Calculations with SevenNet-l3i5 in SevenNet gave the minimum optical phonon frequency and longitudinal speed of sound of 9 crystals of space group C2/m shown in the table.

```json
[
  {"crystal": "Co5Ir", "min. optical phonon at Γ (cm⁻¹)": 72.69, "longitudinal speed of sound (km/s)": 5.419},
  {"crystal": "La2ScGaO6", "min. optical phonon at Γ (cm⁻¹)": 82.63, "longitudinal speed of sound (km/s)": 6.207},
  {"crystal": "In3WMo2O12", "min. optical phonon at Γ (cm⁻¹)": 76.03, "longitudinal speed of sound (km/s)": 6.206},
  {"crystal": "TaPb2SbS6", "min. optical phonon at Γ (cm⁻¹)": -61.35, "longitudinal speed of sound (km/s)": 3.404},
  {"crystal": "In2Ni3Bi2", "min. optical phonon at Γ (cm⁻¹)": 63.86, "longitudinal speed of sound (km/s)": 3.516},
  {"crystal": "CsSrFe4As4", "min. optical phonon at Γ (cm⁻¹)": 53.88, "longitudinal speed of sound (km/s)": 3.959},
  {"crystal": "HfRuSn2O6", "min. optical phonon at Γ (cm⁻¹)": -44.00, "longitudinal speed of sound (km/s)": 5.354},
  {"crystal": "Li3La2YO6", "min. optical phonon at Γ (cm⁻¹)": 84.72, "longitudinal speed of sound (km/s)": 5.537},
  {"crystal": "TaReSi2Pb2", "min. optical phonon at Γ (cm⁻¹)": -93.61, "longitudinal speed of sound (km/s)": 3.795}
]
```

Minimum optical phonon frequency: maximum 84.72 cm⁻¹ for Li3La2YO6, minimum -93.61 cm⁻¹ for TaReSi2Pb2. In most cases, the higher the minimum optical phonon frequency, the higher the longitudinal speed of sound. The tendency does not hold for In2Ni3Bi2 compared with HfRuSn2O6. Although In2Ni3Bi2 has the higher minimum optical phonon frequency (63.86 cm⁻¹, against -44.00 cm⁻¹ for HfRuSn2O6), its longitudinal speed of sound of 3.516 km/s is lower than the 5.354 km/s of HfRuSn2O6. Imaginary phonon frequencies are stored as negative values. If a structure has at least one, it is not stable in the form listed. Some of these crystals exist only on paper. Calculations of this kind cannot show which of them can be made.